# Mean nearest-neighbour distance, Young's modulus, bulk modulus and longitudinal speed of sound for a set of crystals that contain sulfur

For each of 12 crystals that contain sulfur, the table gives mean nearest-neighbour distance, Young's modulus, bulk modulus and longitudinal speed of sound. Values are results of MACE-MPA-0 calculations carried out with MACE 0.3.16.

| crystal | mean nearest-neighbour distance (Å) | Young's modulus (GPa) | bulk modulus (GPa) | longitudinal speed of sound (km/s) |
|---|---|---|---|---|
| MgAlGa3CdS8 (R3m) | 2.4548 | 75.0 | 79.2 | 5.587 |
| AlAgSeS (I2_12_12_1) | 2.4005 | 43.6 | 52.7 | 4.130 |
| Ca2CdHgS4 (P3m1) | 2.6373 | 20.7 | 40.2 | 3.673 |
| MnFeS2O8 (C2/m) | 1.5894 | 74.3 | 57.2 | 5.404 |
| Ca2ZrHfS6 (Pmc2_1) | 2.5828 | 66.6 | 52.9 | 4.609 |
| YTiSO2 (P4/mmm) | 2.1986 | 130.8 | 130.9 | 6.566 |
| Ge4Se3S (Pm-3m) | 2.8081 | 85.7 | 63.3 | 4.541 |
| ZnBeCdS3 (P3m1) | 2.2649 | 68.2 | 62.9 | 4.998 |
| GeSnS4 (P222_1) | 2.3052 | 28.9 | 17.9 | 3.219 |
| MgHg3S2O2 (P3m1) | 2.3279 | 38.2 | 56.6 | 3.224 |
| BaCdSO (Cmcm) | 2.4700 | 50.8 | 56.4 | 3.848 |
| LiCr4AlS8 (F-43m) | 2.3430 | 88.0 | 82.6 | 6.239 |

There is a tendency for the Young's modulus to be higher in crystals whose longitudinal speed of sound is higher, with some exceptions. The tendency does not hold for MnFeS2O8 compared with Ge4Se3S. With a higher longitudinal speed of sound (5.404 km/s, against 4.541 km/s for Ge4Se3S), MnFeS2O8 has a lower Young's modulus, 74.3 GPa against 85.7 GPa. Of the crystals listed, YTiSO2 has the highest longitudinal speed of sound, at 6.566 km/s, and GeSnS4 the lowest, at 3.219 km/s.